Crystals of space group Im-3: formation energy, density and volume per atom

The table lists the formation energy, density and volume per atom of 11 crystals of space group Im-3, calculated with MACE-MPA-0 in MACE. Unlike the other columns, the mean atomic mass is fixed by the formula alone.

| crystal | formation energy (eV/atom) | mean atomic mass (u) | density (g/cm³) | volume per atom (Å³) |
|---|---|---|---|---|
| MnAl12 | -0.10 | 29.13 | 3.072 | 15.7 |
| NbAl12 | -0.11 | 32.05 | 3.149 | 16.9 |
| Al12Mo | -0.13 | 32.29 | 3.263 | 16.4 |
| Ti4Zn3SnO12 | -2.44 | 34.92 | 5.380 | 10.8 |
| LaFe4P12 | -0.62 | 43.18 | 5.088 | 14.1 |
| CaCu3Pt4O12 | -0.89 | 60.15 | 9.050 | 11.0 |
| Hf4Cu3SnO12 | -2.49 | 60.76 | 8.479 | 11.9 |
| Hf4Zn3SnO12 | -2.73 | 61.04 | 8.328 | 12.2 |
| PrOs4P12 | -0.61 | 74.91 | 7.936 | 15.7 |
| LaFe4Sb12 | -0.23 | 107.26 | 7.934 | 22.4 |
| CaOs4Sb12 | -0.12 | 133.07 | 9.085 | 24.3 |

- Compared pair by pair, the crystal whose volume per atom is larger usually has the higher formation energy too.
- LaFe4Sb12 and MnAl12 run counter to this tendency. The volume per atom of LaFe4Sb12 (22.4 Å³) exceeds that of MnAl12 (15.7 Å³), whereas the formation energy of LaFe4Sb12 (-0.23 eV/atom) is lower than that of MnAl12 (-0.10 eV/atom).
- The volume per atom hardly separates Ti4Zn3SnO12 (10.8 Å³) from CaCu3Pt4O12 (11.0 Å³). Their formation energies, -2.44 eV/atom and -0.89 eV/atom, are clearly apart.
- Averaged over the 4 crystals that contain oxygen, the volume per atom is 11.5 Å³. For the rest it is 17.9 Å³.
- The volume per atom is largest for CaOs4Sb12, at 24.3 Å³, and smallest for Ti4Zn3SnO12, at 10.8 Å³.